Computed electron affinity, ionisation energy and minimum direct gap across films with (010) faces

Calculations with LDA in SIESTA give the electron affinity, ionisation energy and minimum direct gap shown here. The set holds 13 films with (010) faces. Structure relaxation was done separately, with PBE.

| crystal | crystal structure | film | electron affinity (eV) | ionisation energy (eV) | minimum direct gap (eV) |
|---|---|---|---|---|---|
| Ca4AsPI2(010) | C2/m | 10.9 Å | 2.4 | 3.53 | 1.2 |
| Ga2Se3(010) | Cc | 12.0 Å | 4.4 | 5.56 | 1.2 |
| Ga3InN4(010) | Cm | 8.3 Å | 4.7 | 5.78 | 1.0 |
| MgSiN2(010) | Pna2_1 | 9.7 Å | 2.7 | 5.61 | 3.2 |
| K2Au2GeSe4(010) | Fddd | 10.5 Å | 3.9 | 5.25 | 1.5 |
| Si2GeN4(010) | P2_1/m | 7.5 Å | 5.2 | 6.00 | 0.8 |
| Al2SbP(010) | Cm | 4.1 Å | 3.8 | 5.51 | 1.9 |
| GaIn5As6(010) | Cm | 19.5 Å | 4.7 | 4.94 | 0.2 |
| Ga3SbAs2(010) | Imm2 | 18.8 Å | 4.4 | 4.73 | 0.3 |
| Y2O3(010) | Pbcn | 11.6 Å | 2.6 | 5.51 | 2.9 |
| Ta2O5(010) | Pmmn | 6.6 Å | 4.1 | 5.80 | 2.8 |
| YTaO4(010) | P2/c | 11.1 Å | 3.7 | 7.74 | 4.1 |
| Li2AlGaO4(010) | C2/m | 5.8 Å | 3.5 | 6.61 | 3.1 |

YTaO4(010) has the largest minimum direct gap in the table, at 4.1 eV. GaIn5As6(010) has the smallest minimum direct gap, at 0.2 eV. As a rule, a larger electron affinity goes with a smaller minimum direct gap. Some crystals may not follow it.

One exception is YTaO4(010) compared with Ca4AsPI2(010). The electron affinity of YTaO4(010) is larger (3.7 eV against 2.4 eV). Its minimum direct gap, 4.1 eV, is still larger than the 1.2 eV of Ca4AsPI2(010). A mean minimum direct gap of 3.2 eV holds for the 4 crystals that contain oxygen. The remaining crystals average 1.3 eV.